# Tabulated mean nearest-neighbour distance and band gap for crystals that contain gallium

Collected below are the mean nearest-neighbour distance and band gap of 8 crystals that contain gallium, obtained from r2SCAN calculations carried out with VASP.

| crystal | structure | mean nearest-neighbour distance (Å) | band gap (eV) |
|---|---|---|---|
| LaGaBi2Br3 | P4/mmm | 2.9844 | 0.000 |
| Ga3Te2S | P-3m1 | 2.7875 | 0.000 |
| GaIn3Sb3As | Amm2 | 2.7025 | 0.000 |
| Ga2Mo | P6_3/mmc | 2.5153 | 0.000 |
| AlGa2SbAs2 | P3m1 | 2.4857 | 0.236 |
| Ga2In2SbP3 | Amm2 | 2.4690 | 0.156 |
| AlGaInN3 | P2_1 | 1.9429 | 2.135 |
| Ga3In2B3N8 | Pm | 1.7238 | 0.739 |

Taken together, the 4 crystals that contain indium reach a mean band gap of 0.757 eV. For the remaining crystals the mean is 0.059 eV. A larger band gap generally goes along with a smaller mean nearest-neighbour distance in this table. Counter to this trend, the band gap of AlGa2SbAs2 (0.236 eV) is larger than that of Ga2In2SbP3 (0.156 eV), and yet the mean nearest-neighbour distance of AlGa2SbAs2 (2.4857 Å) is larger than that of Ga2In2SbP3 (2.4690 Å).